### Films with (0001) faces: calculated minimum direct gap and electron affinity

For 7 films with (0001) faces, we calculated the minimum direct gap and electron affinity using rSCAN as implemented in VASP 6.6.1, and the results are collected here. All structures had been relaxed with PBEsol before these calculations.

| crystal | crystal structure | film | minimum direct gap (eV) | electron affinity (eV) |
|---|---|---|---|---|
| Si2SeO3(0001) | – | 7 Å, Se at the surface | 2.8 | 4.0 |
| Al2O3(0001) | R-3c | 10.8 Å | 5.6 | 1.4 |
| In2S3(0001) | R-3c | 8.8 Å | 2.2 | 5.1 |
| SiO2(0001) | P3_221 | 5.5 Å | 4.2 | 4.6 |
| Sc2O3(0001) | P-3m1 | 22.2 Å | 4.6 | 3.1 |
| Ga2O3(0001) | R-3c | 13.5 Å | 3.5 | 3.9 |
| GeO2(0001) | P3_221 | 9.5 Å | 4.0 | 4.8 |

The minimum direct gap ranges from 2.2 eV for In2S3(0001) to 5.6 eV for Al2O3(0001). Crystals with a larger minimum direct gap tend to have a smaller electron affinity. SiO2(0001) and Ga2O3(0001) go against this trend: SiO2(0001) has the larger minimum direct gap of the two (4.2 eV against 3.5 eV), yet its electron affinity is larger (4.6 eV against 3.9 eV).